# Density, formation energy and mean nearest-neighbour distance across a set of crystals of space group R3m

In this section we turn to 11 crystals of space group R3m, whose density, formation energy and mean nearest-neighbour distance were calculated with PBE using VASP and are set out in the table below. Of the quantities in the table, only the mean atomic mass is not a calculated result, being given by the formula of each crystal.

```
crystal,density (g/cm³),mean atomic mass (u),formation energy (eV/atom),mean nearest-neighbour distance (Å)
CdGeTeSe,6.285,98,-0.2474,2.86
AlAgTe2,5.046,98,-0.2505,2.66
BaHfCCl,7.191,91,-0.8094,2.55
CoPtSeO,10.190,87,-0.3083,2.07
Al3InSbAs3,4.247,68,-0.3227,2.55
Ga7As5N2,5.216,64,-0.1225,2.27
Zr2Si3Ge5,4.276,63,0.1649,2.49
GaAlAs2,4.325,62,-0.4157,2.48
Ga3CoN,6.781,56,0.2111,1.95
CrMoCN,7.463,43,-0.1175,2.05
LiScS2,2.060,29,-1.5241,2.40
```

Among these crystals the mean nearest-neighbour distance is largest for CdGeTeSe, at 2.86 Å, and smallest for Ga3CoN, at 1.95 Å. The mean nearest-neighbour distance and the mean atomic mass tend to go together: where the mean nearest-neighbour distance is larger, the mean atomic mass is mostly higher as well. The tendency does not hold everywhere. Compared with CoPtSeO, Zr2Si3Ge5 has the larger mean nearest-neighbour distance (2.49 Å against 2.07 Å) but a mean atomic mass that is lower, 63 u against 87 u. A similar mean nearest-neighbour distance does not imply a similar mean atomic mass, as CoPtSeO and CrMoCN show: their mean nearest-neighbour distances of 2.07 Å and 2.05 Å nearly coincide, while their mean atomic masses are 87 u and 43 u.

Volumes calculated with PBE tend to be slightly larger than measured, so the resulting densities are slightly too low.